### Effective hole mass, effective electron mass and minimum direct gap of crystals that contain barium

This entry gives effective hole mass, effective electron mass and minimum direct gap for 7 crystals that contain barium. The values come from LDA calculations in FLEUR MaX-R8.1. The calculations use structures relaxed beforehand with r2SCAN. Mean atomic mass comes from the formula alone, not from the calculations.

| crystal | hole mass (mₑ) | electron mass (mₑ) | mean atomic mass (u) | minimum direct gap (eV) |
|---|---|---|---|---|
| BaSrSn (half-Heusler) | 0.5 | 1.12 | 115 | 0.304 |
| Ba2NCl (R-3m) | 1.7 | 0.57 | 81 | 0.939 |
| Ba3GeSe4 (P4/mmm) | 0.6 | 0.23 | 100 | 1.239 |
| BaSrCu2S2F2 (P4mm) | 0.9 | 0.31 | 57 | 1.469 |
| BaWS4 (I4_1/a) | 1.4 | 0.94 | 75 | 1.482 |
| BaO (rock salt) | 1.0 | 0.50 | 77 | 1.907 |
| Ba2ZrSnO6 (P4/mmm) | 1.3 | 0.31 | 58 | 2.490 |

Minimum direct gap ranges from 0.304 eV for BaSrSn to 2.490 eV for Ba2ZrSnO6. Mean atomic mass and minimum direct gap tend to move in opposite directions. Where the mean atomic mass is higher, the minimum direct gap is mostly smaller. BaO goes against this: its mean atomic mass is higher than that of BaSrCu2S2F2 (77 u against 57 u), yet its minimum direct gap is larger (1.907 eV against 1.469 eV). The mean atomic mass is almost equal for BaSrCu2S2F2 (57 u) and Ba2ZrSnO6 (58 u). The minimum direct gap is not: 1.469 eV against 2.490 eV.